This table collects calculated density, formation energy and volume per atom for 11 crystals that contain gold. All values come from PBEsol calculations carried out in Quantum ESPRESSO.

| crystal | density (g/cm³) | formation energy (eV/atom) | volume per atom (Å³) |
|---|---|---|---|
| Zn3AuSbO6 (R-3c) | 7.35 | -0.98 | 12.5 |
| MnAuS2 (R-3m) | 7.99 | -0.47 | 16.4 |
| In2AgAu2Pd5 (Pm) | 12.75 | -0.16 | 16.5 |
| In2Ni2Au (P3m1) | 10.93 | -0.17 | 16.5 |
| CuAu3Pd2Si3Sb (Pm) | 10.72 | -0.09 | 16.6 |
| Ag9Au5 (P3m1) | 13.83 | -0.02 | 16.8 |
| Au2IO3 (R-3m) | 9.27 | 0.05 | 17.0 |
| CuAu2Sn (Heusler) | 13.85 | -0.01 | 17.3 |
| Au3Pd4Sn2 (P-3m1) | 11.73 | 0.01 | 19.7 |
| In2AuCl3 (P-3m1) | 5.64 | -0.44 | 26.1 |
| RbK2AuO (P4/mmm) | 4.25 | -0.67 | 29.4 |

At one end of the range stands CuAu2Sn, with a density of 13.85 g/cm³. At the other stands RbK2AuO, with 4.25 g/cm³. On the whole, the density is higher where the formation energy is higher. One exception is Au2IO3: its formation energy of 0.05 eV/atom is higher than the -0.16 eV/atom of In2AgAu2Pd5, but its density, 9.27 g/cm³, is lower than that of In2AgAu2Pd5, 12.75 g/cm³. Crystals that contain oxygen, 3 in number, show a mean density of 6.96 g/cm³, compared with 10.93 g/cm³ for the rest.